### Values of maximum gap near the Fermi level and substitution energy obtained for aluminium-doped crystals

The table below lists the maximum gap near the Fermi level and substitution energy of 7 aluminium-doped crystals, as calculated with r2SCAN in VASP.

```
crystal     crystal structure                      defect  max. gap near the Fermi level (eV)  substitution energy (eV)
In5AgSe4S4              P-42m  Al-doped, cell of 28 atoms                                 0.7                    -0.939
MgGa2SnAs4              I-42m  Al-doped, cell of 32 atoms                                 0.9                    -0.382
InP                  wurtzite  Al-doped, cell of 48 atoms                                 1.2                    -0.666
CdP2                   Pna2_1  Al-doped, cell of 24 atoms                                 1.4                     0.506
MgZnTe2                   R3m  Al-doped, cell of 32 atoms                                 1.8                     1.345
MgZnSe2                  P3m1  Al-doped, cell of 36 atoms                                 2.2                     1.205
YScSi2O7                   C2  Al-doped, cell of 33 atoms                                 4.7                     2.578
```

A higher substitution energy was usually found in the crystals whose maximum gap near the Fermi level was larger. Compared with Al-doped MgGa2SnAs4, Al-doped InP had a larger maximum gap near the Fermi level, 1.2 eV against 0.9 eV, and yet a lower substitution energy, -0.666 eV against -0.382 eV, contrary to the tendency. Defect energies were computed for neutral defects, with atoms exchanged against the pure elements.